Values of ionisation energy, band gap and electron affinity for a set of films with (110) faces that contain silicon

Below are the ionisation energy, band gap and electron affinity of 9 films with (110) faces that contain silicon. None of these numbers comes from experiment. They were all calculated in Quantum ESPRESSO 7.5 at the PBE level. All structures had already been relaxed with PBEsol. The calculations here used those structures.

| crystal | crystal structure | film | ionisation energy (eV) | band gap (eV) | electron affinity (eV) |
|---|---|---|---|---|---|
| SiGeO4(110) | I4_1md | 8.6 Å | 8.4 | 3.1 | 5.3 |
| Si2N2O(110) | – | 9 Å, N at the surface | 6.7 | 3.7 | 3.0 |
| Si4SbN3O2(110) | – | 9 Å, Sb at the surface | 4.9 | 0.7 | 4.2 |
| Si2Ge(110) | C2/m | 11.1 Å, H-capped | 4.8 | 1.2 | 3.6 |
| SiGe(110) | zinc blende | 3.9 Å, H-capped | 5.0 | 2.2 | 2.8 |
| Si(110) | diamond | 7.7 Å, H-capped | 4.8 | 1.2 | 3.6 |
| Si4PN3O2(110) | – | 9 Å, P at the surface | 5.8 | 1.9 | 3.8 |
| HfSiO4(110) | I4_1/amd | 9.3 Å | 7.9 | 4.6 | 3.3 |
| SiC(110) | zinc blende | 6.2 Å, H-capped | 5.2 | 2.5 | 2.7 |

Compare two groups. Group one: the 5 crystals that contain oxygen, with a mean ionisation energy of 6.7 eV. Group two: the rest, with 5.0 eV. There is a trend here. As the band gap goes up, the ionisation energy tends to go up too. Expect some exceptions. Here is a case that breaks the rule. Si2Ge(110) has a band gap of 1.2 eV, Si4SbN3O2(110) one of 0.7 eV. So the band gap is larger for Si2Ge(110). Its ionisation energy is 4.8 eV, though, and that is lower than 4.9 eV for Si4SbN3O2(110).